Calculated surface energy, ionisation energy and mean nearest-neighbour distance of films with (11-20) faces

The table below listed the surface energy, ionisation energy and mean nearest-neighbour distance of 10 films with (11-20) faces, all calculated with LDA in VASP.

```
crystal,crystal structure,film,surface energy (J/m²),ionisation energy (eV),mean nearest-neighbour distance (Å)
ScNbCo2Sb2(11-20),R3m,8.3 Å,2.050,4.402,2.43
Zn2CdTe3(11-20),P3m1,6.5 Å,0.393,5.388,2.60
Al2BiAs(11-20),R3m,8.4 Å,0.570,4.923,2.51
MgZn2O3(11-20),P3m1,8.0 Å,1.365,5.898,1.90
Al2AsP(11-20),P3m1,7.8 Å,0.880,5.861,2.34
AlGa4As3P2(11-20),R3m,7.8 Å,0.868,5.340,2.37
La2AlGaO6(11-20),R-3,8.1 Å,1.434,6.511,1.96
GaAlP2(11-20),P3m1,11.5 Å,0.952,5.721,2.32
MgZn3O4(11-20),P3m1,6.4 Å,1.336,6.133,1.88
Hg2AsI(11-20),R3m,6.7 Å,0.191,5.650,2.58
```

- Of all entries, La2AlGaO6(11-20) had the highest ionisation energy (6.511 eV) and ScNbCo2Sb2(11-20) the lowest ionisation energy (4.402 eV).
- The table showed a tendency for the ionisation energy to be lower in crystals whose mean nearest-neighbour distance was larger.
- This did not hold for Zn2CdTe3(11-20) and ScNbCo2Sb2(11-20). Although the mean nearest-neighbour distance was larger for Zn2CdTe3(11-20) (2.60 Å) than for ScNbCo2Sb2(11-20) (2.43 Å), the ionisation energy of Zn2CdTe3(11-20) (5.388 eV) was higher than that of ScNbCo2Sb2(11-20) (4.402 eV).
- We also recorded an exception for Hg2AsI(11-20) against AlGa4As3P2(11-20). With mean nearest-neighbour distance values of 2.58 Å and 2.37 Å, Hg2AsI(11-20) was the one with the larger mean nearest-neighbour distance, but its ionisation energy (5.650 eV) was higher than that of AlGa4As3P2(11-20) (5.340 eV).